Films that contain aluminium: electron affinity and band gap

For this exercise we computed the electron affinity and band gap of 11 films that contain aluminium with rev-vdW-DF2, using CP2K 2026.2, and collected the results in the following table. All calculations start from structures that were relaxed with PBE in a previous step.

```
crystal             crystal structure    film  electron affinity (eV)  band gap (eV)
Al2O3(100)                       C2/m  11.6 Å                   2.762            4.4
AlBN2(11-20)                      R3m   5.7 Å                   3.034            2.4
AlBPN(11-20)                     P3m1   6.3 Å                   3.608            2.0
AlInAsP(11-20)                   P3m1   4.1 Å                   3.838            1.9
Al2InP3(100)                   Cmc2_1  12.0 Å                   4.016            1.8
AlIn2AsP2(010)                   Imm2  12.4 Å                   4.215            1.1
Al2In3Sb3As2(100)                Imm2   4.4 Å                   3.936            1.0
Al2Ga2Sb3As(11-20)                R3m  10.8 Å                   4.153            0.6
VAlC2(11-20)                     P3m1   6.8 Å                   4.199            0.3
Al2GaSbAs2(11-20)                P3m1   6.3 Å                   4.987            0.3
ScAl2InN4(11-20)                 R-3m   6.2 Å                   4.644            0.2
```

If you plot the band gap against the electron affinity, most points follow a falling trend, so a larger electron affinity usually means a smaller band gap. Contrary to this tendency, AlIn2AsP2(010) has a larger electron affinity than Al2Ga2Sb3As(11-20) (4.215 eV against 4.153 eV), while its band gap is larger (1.1 eV against 0.6 eV). Averaged over the 3 crystals that contain antimony, the electron affinity comes to 4.359 eV, compared with 3.789 eV for the rest of the table.